Results for crystals of space group P4/nmm: mean nearest-neighbour distance and density

Calculated mean nearest-neighbour distance and density are given for 12 crystals of space group P4/nmm. The calculations used PBE and were run in VASP. The mean atomic mass is not a calculated quantity. It follows directly from the chemical formula.

```json
[
  {"crystal": "Pt6SbAs", "mean atomic mass (u)": 170.90, "mean nearest-neighbour distance (Å)": 2.7527, "density (g/cm³)": 16.93},
  {"crystal": "CuW", "mean atomic mass (u)": 123.69, "mean nearest-neighbour distance (Å)": 2.5985, "density (g/cm³)": 14.27},
  {"crystal": "InSn", "mean atomic mass (u)": 116.76, "mean nearest-neighbour distance (Å)": 3.2711, "density (g/cm³)": 6.90},
  {"crystal": "NaAuTe", "mean atomic mass (u)": 115.85, "mean nearest-neighbour distance (Å)": 3.0229, "density (g/cm³)": 7.44},
  {"crystal": "ZrIrP2", "mean atomic mass (u)": 86.35, "mean nearest-neighbour distance (Å)": 2.5722, "density (g/cm³)": 8.90},
  {"crystal": "RbKSeBr6", "mean atomic mass (u)": 75.88, "mean nearest-neighbour distance (Å)": 2.8655, "density (g/cm³)": 3.63},
  {"crystal": "SrNi2As2", "mean atomic mass (u)": 70.97, "mean nearest-neighbour distance (Å)": 2.5957, "density (g/cm³)": 6.68},
  {"crystal": "AlAg", "mean atomic mass (u)": 67.43, "mean nearest-neighbour distance (Å)": 2.8405, "density (g/cm³)": 6.58},
  {"crystal": "LaCuPO", "mean atomic mass (u)": 62.36, "mean nearest-neighbour distance (Å)": 2.3675, "density (g/cm³)": 6.01},
  {"crystal": "Mn2As", "mean atomic mass (u)": 61.60, "mean nearest-neighbour distance (Å)": 2.4411, "density (g/cm³)": 7.45},
  {"crystal": "LaFePO", "mean atomic mass (u)": 60.43, "mean nearest-neighbour distance (Å)": 2.2900, "density (g/cm³)": 6.11},
  {"crystal": "PIF4", "mean atomic mass (u)": 38.98, "mean nearest-neighbour distance (Å)": 1.8410, "density (g/cm³)": 2.89}
]
```

The density ranges from 2.89 g/cm³ for PIF4 to 16.93 g/cm³ for Pt6SbAs. The density and the mean atomic mass broadly rise together: a higher density usually comes with a higher mean atomic mass.

The tendency does not hold for Mn2As compared with RbKSeBr6. With a higher density (7.45 g/cm³, against 3.63 g/cm³ for RbKSeBr6), Mn2As has a lower mean atomic mass, 61.60 u against 75.88 u. The lower density of RbKSeBr6 compared with Mn2As comes from the volume per atom: 34.739 Å³ for RbKSeBr6, 13.721 Å³ for Mn2As. This more than offsets the heavier atoms of RbKSeBr6. Another case: with density values of 8.90 g/cm³ for ZrIrP2 and 6.90 g/cm³ for InSn, ZrIrP2 has the higher density, while its mean atomic mass of 86.35 u is lower than the value of 116.76 u found for InSn. Density is mean atomic mass over volume per atom. The mean atomic mass of InSn is higher than that of ZrIrP2, but the volume per atom is larger, 28.083 Å³ against 16.117 Å³, and this makes InSn the less dense crystal. NaAuTe (density 7.44 g/cm³) and Mn2As (density 7.45 g/cm³) are nearly matched in density. Their mean atomic masses, 115.85 u and 61.60 u, are not.